## Crystals of three elements: maximum atomic spin moment and band gap

The following values of maximum atomic spin moment and band gap were calculated for 9 crystals of three elements with HSE06, using VASP. The geometries used here had been relaxed with PBE. The column of mean atomic mass follows from composition alone.

| crystal | mean atomic mass (u) | max. spin moment of an atom (μB) | band gap (eV) |
|---|---|---|---|
| CrAl3O6 (R3) | 23 | 2.873 | 5.362 |
| MgMnF4 (Cmmm) | 26 | 4.649 | 5.151 |
| PrH3O3 (P6_3/m) | 27 | 1.899 | 4.571 |
| KCrF3 (C2/m) | 30 | 3.745 | 3.429 |
| MgRuO3 (R3c) | 35 | 1.530 | 0.000 |
| LuCrO3 (R-3c) | 55 | 2.827 | 4.558 |
| LiMn2Te4 (spinel) | 90 | 4.115 | 0.000 |
| RuPbSe4 (Cmmm) | 104 | 1.374 | 0.000 |
| PrSbTe (P4/nmm) | 130 | 1.907 | 0.000 |

As a rule, though with exceptions, the crystals with a larger band gap have a lower mean atomic mass. The tendency does not hold for LuCrO3 and KCrF3. The band gap of LuCrO3 is larger, 4.558 eV against 3.429 eV, but its mean atomic mass, 55 u, is higher than that of KCrF3, 30 u.